A comparison of distance to the site's neighbours and change in volume per atom across point defects in crystals that contain iodine

For this report I calculated the distance to the site's neighbours and change in volume per atom of 9 point defects in crystals that contain iodine, using PET-OMat-S+D3(BJ) in UPET 0.3.1, and the results are gathered in the table below.

```
crystal    crystal structure                      defect  mean distance to neighbours (Å)  change in volume (%)
RbNaHI                  P4mm                    12.5% Te                             3.04                   0.2
Bi2TeI                  R-3m                      25% Br                             2.96                  -0.1
MgCdI2Br2               Pmm2                      25% Te                             2.78                  -0.1
LuIO                  P4/nmm  Br-doped, cell of 24 atoms                             3.65                  -0.8
YIO                   P4/nmm  Se-doped, cell of 24 atoms                             3.67                  -1.0
BeI2                    Ibam                       25% B                             2.39                  -1.3
MgI2               CdI2 type   S-doped, cell of 27 atoms                             2.42                  -1.8
BiSeI                   Pnma   S-doped, cell of 24 atoms                             2.71                  -2.0
RbKIBr                P4/mmm   S-doped, cell of 32 atoms                             3.17                  -2.1
```

Looking at the distance to the site's neighbours, the two ends of the range are Se-doped YIO at 3.67 Å and BeI2 with 25% B at 2.39 Å. I could not find a clear connection between the distance to the site's neighbours and the change in volume per atom in these results.